The following table holds 9 crystals that contain gallium together with their elastic constant C11 and shear modulus, all calculated by me with PBE in VASP.

```
crystal                C11 (GPa)  shear modulus (GPa)
GaInPt (half-Heusler)      122.3                 21.4
GaIn2Sb2P (P3m1)            79.6                 24.3
Ga3As2N (P3m1)             112.4                 35.0
TiGaCu6 (P4/mmm)           156.9                 36.1
Ga4SbAs2P (P-42m)           95.0                 37.9
GaAs (Pa-3)                109.4                 40.0
Sc3GaN4 (P-43m)            176.8                 46.6
Sc3GaN4 (R-3m)             393.1                112.7
GaAl3N4 (P-43m)            275.3                115.5
```

In most cases, the crystal with the higher elastic constant C11 also has the higher shear modulus. Not every pair follows this. For GaInPt the elastic constant C11 is 122.3 GPa and for Ga4SbAs2P it is 95.0 GPa, so GaInPt has the higher elastic constant C11, yet the shear modulus of GaInPt, 21.4 GPa, is lower than that of Ga4SbAs2P, 37.9 GPa. Comparing TiGaCu6 with GaAs gives another exception: although TiGaCu6 has the higher elastic constant C11, 156.9 GPa against 109.4 GPa, its shear modulus (36.1 GPa) is lower than that of GaAs (40.0 GPa). I average the shear modulus separately: 77.5 GPa for the 4 crystals that contain nitrogen, and 31.9 GPa for the rest. The shear modulus is highest for GaAl3N4, with 115.5 GPa, and lowest for GaInPt, with 21.4 GPa.